## Calculated Debye temperature, lattice parameter a and longitudinal speed of sound of crystals of space group I422

For 6 crystals of space group I422, the Debye temperature, lattice parameter a and longitudinal speed of sound given here were calculated with SevenNet-0, using SevenNet 0.13.0.

```
crystal	elastic Debye temperature (K)	a (Å)	longitudinal speed of sound (km/s)
CaPbB4C4	418	5.3546	5.640
SrCaCo8Sn4	214	7.8283	3.799
Al4CuIr	176	5.9521	4.353
SrCaPd8Sn4	176	8.2114	3.917
MnRuSn4	156	6.5349	3.244
CoHgPb4	82	7.5308	2.214
```

The Debye temperature ranges from 82 K for CoHgPb4 to 418 K for CaPbB4C4. Taken as a whole, the table shows a tendency for the Debye temperature to be higher in crystals whose longitudinal speed of sound is higher. Al4CuIr goes against this trend. Its longitudinal speed of sound is higher than that of SrCaCo8Sn4, 4.353 km/s against 3.799 km/s. Yet its Debye temperature is lower, 176 K against 214 K. Calculations of this kind do not show whether all of these crystals can be made, and some of them exist only on paper.